## Crystals of space group Imm2: transverse speed of sound, volume per atom and Young's modulus

For 12 crystals of space group Imm2, the table gives the transverse speed of sound, volume per atom and Young's modulus that SevenNet-0 calculations in SevenNet 0.13.0 yield.

| crystal | transverse speed of sound (km/s) | volume per atom (Å³) | Young's modulus (GPa) |
|---|---|---|---|
| Cd2HgTe3 | 1.282 | 36.618 | 27.45 |
| Cd2HgS3 | 1.348 | 26.576 | 27.77 |
| ZrTiNbN3 | 3.670 | 11.048 | 250.23 |
| Zr2TaRuO8 | 3.061 | 12.452 | 167.17 |
| As3N5 | 3.265 | 12.020 | 129.10 |
| ZnHg2Te2S | 1.189 | 30.854 | 26.51 |
| Hf2Ti2NbC5 | 4.075 | 11.436 | 369.83 |
| Cd2HgSe3 | 1.391 | 30.306 | 32.25 |
| Cd3Cu4O7 | 1.875 | 12.250 | 65.89 |
| VWN2 | 3.158 | 9.585 | 304.98 |
| CoNiCu2 | 2.468 | 11.301 | 146.91 |
| ScGaCu2O4 | 2.848 | 12.284 | 114.04 |

Crystals with a higher Young's modulus mostly have a higher transverse speed of sound as well. The tendency does not hold for Zr2TaRuO8 and As3N5. Although Zr2TaRuO8 has a higher Young's modulus (167.17 GPa against 129.10 GPa), its transverse speed of sound is lower than that of As3N5 (3.061 km/s against 3.265 km/s). If we average over the 4 crystals that contain mercury, we obtain a transverse speed of sound of 1.302 km/s. The remaining crystals give 3.053 km/s.